For 10 point defects in crystals that contain nitrogen, the table gives the maximum gap near the Fermi level and maximum shift of a host atom as calculated with PBEsol in the unnamed plane-wave code.

| crystal | crystal structure | defect | max. gap near the Fermi level (eV) | max. shift of a host atom (Å) |
|---|---|---|---|---|
| AlGaPN | Pmn2_1 | Al interstitial, cell of 33 atoms | 0.3 | 1.618 |
| Y3Al2GaIn2N8 | Cm | Ga interstitial, cell of 33 atoms | 0.5 | 1.395 |
| Mg3BN3 | P4/mmm | B interstitial, cell of 57 atoms | 0.6 | 0.720 |
| NaLiAsPN4 | I-4 | P-on-Li antisite, cell of 32 atoms | 1.5 | 0.369 |
| Y3Sc4N7 | C2/m | F interstitial, cell of 43 atoms | 0.2 | 0.332 |
| Sc4InN5 | R-3m | F interstitial, cell of 31 atoms | 0.8 | 0.323 |
| MgSiN2 | Pna2_1 | N vacancy (site 1 of 2), cell of 31 atoms | 1.8 | 0.154 |
| ScAl2InN4 | P3m1 | In-on-Sc antisite, cell of 32 atoms | 1.4 | 0.113 |
| Sc2AlIn2N5 | R3m | Al-on-Sc antisite (site 2 of 2), cell of 40 atoms | 1.5 | 0.076 |
| MgGa2GeN4 | I-4 | Ge-on-Ga antisite (site 1 of 2), cell of 40 atoms | 1.8 | 0.057 |

A larger maximum shift of a host atom mostly goes with a smaller maximum gap near the Fermi level. The Ga interstitial in Y3Al2GaIn2N8 runs against this tendency: its maximum shift of a host atom is larger than that of the F interstitial in Y3Sc4N7 (1.395 Å vs. 0.332 Å), but its maximum gap near the Fermi level is larger (0.5 eV vs. 0.2 eV). Likewise, the P-on-Li antisite in NaLiAsPN4 has a larger maximum shift of a host atom than the F interstitial in Sc4InN5 (0.369 Å vs. 0.323 Å) but a larger maximum gap near the Fermi level (1.5 eV vs. 0.8 eV).